Calculations with PBE in SIESTA 5.4.2 gave the density, density of states near the Fermi level and mean nearest-neighbour distance of 9 crystals of space group P2/m that contain tungsten, which are collected in the table.

```json
[
  {"crystal": "NbW2Mo", "density (g/cm³)": 14.00, "DOS within 0.2 eV of the Fermi level (states/eV per atom)": 0.4, "mean nearest-neighbour distance (Å)": 2.77},
  {"crystal": "TiW7", "density (g/cm³)": 17.14, "DOS within 0.2 eV of the Fermi level (states/eV per atom)": 0.5, "mean nearest-neighbour distance (Å)": 2.75},
  {"crystal": "NbVW2", "density (g/cm³)": 13.27, "DOS within 0.2 eV of the Fermi level (states/eV per atom)": 0.8, "mean nearest-neighbour distance (Å)": 2.72},
  {"crystal": "TaVW2", "density (g/cm³)": 15.52, "DOS within 0.2 eV of the Fermi level (states/eV per atom)": 0.8, "mean nearest-neighbour distance (Å)": 2.72},
  {"crystal": "TiVW2", "density (g/cm³)": 12.40, "DOS within 0.2 eV of the Fermi level (states/eV per atom)": 1.2, "mean nearest-neighbour distance (Å)": 2.67},
  {"crystal": "NaCrWS4", "density (g/cm³)": 4.56, "DOS within 0.2 eV of the Fermi level (states/eV per atom)": 0.3, "mean nearest-neighbour distance (Å)": 2.47},
  {"crystal": "Hf2TiWN4", "density (g/cm³)": 12.28, "DOS within 0.2 eV of the Fermi level (states/eV per atom)": 0.3, "mean nearest-neighbour distance (Å)": 2.20},
  {"crystal": "ZrWMo2N4", "density (g/cm³)": 10.18, "DOS within 0.2 eV of the Fermi level (states/eV per atom)": 0.5, "mean nearest-neighbour distance (Å)": 2.19},
  {"crystal": "HfTiNbWN4", "density (g/cm³)": 10.87, "DOS within 0.2 eV of the Fermi level (states/eV per atom)": 0.4, "mean nearest-neighbour distance (Å)": 2.18}
]
```

Among these crystals the density is highest for TiW7 (17.14 g/cm³) and lowest for NaCrWS4 (4.56 g/cm³). As a tendency, the crystals whose mean nearest-neighbour distance is larger also show a higher density. One departure from this concerns NaCrWS4 and HfTiNbWN4. Although the mean nearest-neighbour distance of NaCrWS4 is larger, at 2.47 Å against 2.18 Å, its density is lower, at 4.56 g/cm³ against 10.87 g/cm³.